# Bulk modulus and Poisson's ratio across a set of crystals of two elements

For 12 crystals of two elements, the table gives bulk modulus and Poisson's ratio as calculated with MACE-MPA-0+D3(BJ) in MACE.

```
crystal	structure	bulk modulus (GPa)	Poisson's ratio
Mg2Si	antifluorite	55.5	0.235
GeO2	rutile	215.4	0.242
AlN	zinc blende	210.6	0.263
InSe	R3m	26.6	0.271
Sc2Se3	C2/m	53.6	0.273
SnS2	P4_2/nmc	29.2	0.304
ThS3	P2_1/m	45.4	0.320
InP	zinc blende	72.1	0.327
Sb2Te3	Pnma	24.2	0.329
InAs	wurtzite	57.6	0.331
TiO2	fluorite	255.7	0.331
CdO	zinc blende	94.5	0.429
```

At the top of the range, CdO reaches a Poisson's ratio of 0.429. At the bottom stands Mg2Si with 0.235. Across the table, the bulk modulus and the Poisson's ratio vary without a clear connection.